### Table of density and isotopically pure lattice thermal conductivity at 300 K for crystals that contain gallium

For 17 crystals that contain gallium, density and isotopically pure lattice thermal conductivity at 300 K were computed at the PBEsol level with VASP 6.6.1, as listed below.

```
crystal      structure  density (g/cm³)  lattice thermal conductivity at 300 K, single isotopes (W/(m K))
Al2GaInN4         P3m1            5.144                                                                86
AlGa4P5            R3m            3.795                                                                55
AlGa2P3           P3m1            3.548                                                                51
Al2Ga2AsP3        P3m1            3.593                                                                46
Ga3AlAs4         I-42m            4.889                                                                29
Al2GaN3         I4/mmm            5.286                                                                28
AlGaSbAs           R3m            4.736                                                                23
Ga3B2Sb5           R3m            5.788                                                                18
AlGaInAs3         P3m1            4.912                                                                18
Al3GaAs2N2       P-4m2            4.272                                                                17
Mg2GaIn3O8        R-3m            5.729                                                                16
AlGa2In2As5      I-4m2            5.146                                                                16
Ga2InSb3          Imm2            5.624                                                                13
Ga4BiAs3         P-43m            5.974                                                                13
Ga2BiAs          P-4m2            6.520                                                                10
NbGaO4           I-4m2            5.156                                                                 6
Sc2GaInN4         C2/m            6.169                                                                 5
```

The isotopically pure lattice thermal conductivity at 300 K ranges from 5 W/(m K) for Sc2GaInN4 to 86 W/(m K) for Al2GaInN4. Where the isotopically pure lattice thermal conductivity at 300 K is higher, the density is usually lower. Al2GaInN4 and Al3GaAs2N2 go against this: Al2GaInN4 has the higher isotopically pure lattice thermal conductivity at 300 K (86 W/(m K) against 17 W/(m K)), yet its density is higher, 5.144 g/cm³ against 4.272 g/cm³. Averaged over the 3 crystals that contain phosphorus, the isotopically pure lattice thermal conductivity at 300 K is 51 W/(m K). The remaining entries average 21 W/(m K).